Electron affinity and band gap in films that contain chlorine

Here we collect the electron affinity and band gap of 8 films that contain chlorine. The values come from calculations with HSE06@PBE, run in GPAW. The crystal structures had been relaxed with PBE before these calculations.

| crystal | crystal structure | film | electron affinity (eV) | band gap (eV) |
|---|---|---|---|---|
| RbNaICl(110) | P4mm | 9.7 Å | 1.65 | 4.75 |
| Sr2IBrCl2(11-20) | R3m | 9.6 Å | 2.56 | 4.73 |
| Na5I2Cl3(100) | C2/m | 18.4 Å | 2.76 | 4.46 |
| Li3AgBrCl3(100) | I4mm | 12.9 Å | 2.84 | 4.07 |
| Tl2SnCl6(111) | Fm-3m | 5.9 Å | 4.30 | 3.91 |
| Cs2PbCl6(111) | Fm-3m | 12.5 Å | 5.31 | 2.69 |
| AgCl(001) | rock salt | 16.8 Å | 4.23 | 2.49 |
| Mg2PCl(11-20) | P3m1 | 5.9 Å | 3.54 | 1.89 |

The electron affinity and the band gap tend to move in opposite directions. A larger electron affinity usually goes with a smaller band gap. An exception is Tl2SnCl6(111). Its electron affinity of 4.30 eV is larger than the 3.54 eV of Mg2PCl(11-20). Its band gap of 3.91 eV is larger than the 1.89 eV of Mg2PCl(11-20). Among these crystals, 3 contain iodine. Their mean electron affinity is 2.32 eV. For the rest it is 4.04 eV. The smallest electron affinity belongs to RbNaICl(110) (1.65 eV). The largest belongs to Cs2PbCl6(111) (5.31 eV).